# Calculated minimum direct gap and ionisation energy for films with (11-20) faces that contain arsenic

For 10 films with (11-20) faces that contain arsenic, the minimum direct gap and ionisation energy given here come from HSE03 calculations run in VASP. All crystal structures are those relaxed with PBEsol before the present runs.

```
crystal             crystal structure                     film  minimum direct gap (eV)  ionisation energy (eV)
In3SbAs2(11-20)                  P3m1                    6.6 Å                    0.974                   5.081
GaInAs2(11-20)                    R3m                   10.4 Å                    1.352                   5.163
In3SbAsP(11-20)                  P3m1                    6.5 Å                    0.964                   5.184
GaBAs2(11-20)                     R3m                    7.4 Å                    1.533                   5.266
AlIn2Sb2As(11-20)                P3m1                    4.4 Å                    1.954                   5.319
In3AsP2(11-20)                   P3m1                   10.5 Å                    1.523                   5.377
GaIn2AsP2(11-20)                 P3m1                    8.2 Å                    1.820                   5.435
Be3Si3AsP5(11-20)                   –  11 Å, As at the surface                    1.391                   5.506
Al2AsP(11-20)                     R3m                    3.9 Å                    2.743                   6.199
Al3B5As2N10(11-20)                  –   7 Å, As at the surface                    3.089                   6.279
```

In general, the ionisation energy is higher where the minimum direct gap is larger. Compare AlIn2Sb2As(11-20) with Be3Si3AsP5(11-20): the minimum direct gap is 1.954 eV against 1.391 eV, while the ionisation energy is 5.319 eV against 5.506 eV, so the ionisation energy of AlIn2Sb2As(11-20) is lower despite its larger minimum direct gap. Among these crystals, the largest minimum direct gap belongs to Al3B5As2N10(11-20) and the smallest minimum direct gap to In3SbAsP(11-20).